# Calculated minimum direct gaps of crystals that contain beryllium

Calculated values of minimum direct gaps for 6 crystals that contain beryllium are collected in the table. The calculations used RPBE in GPAW. The crystal structures were relaxed beforehand with another method, PBE. The column of mean atomic mass follows from the formula alone.

```
crystal,minimum direct gap (eV),mean atomic mass (u)
YBe2N2Cl (P-6m2),1.498,28.40
Be2GaN2Cl (P-6m2),1.028,25.20
ZnBeSe2 (P3m1),2.242,58.08
BeS (zinc blende),5.816,20.54
BeTe (zinc blende),3.705,68.31
BeTe (wurtzite),2.928,68.31
```

With 5.816 eV, BeS has the largest minimum direct gap in the table, while Be2GaN2Cl has the smallest, 1.028 eV. Comparing the mean atomic mass with the minimum direct gap row by row gives no clear pattern.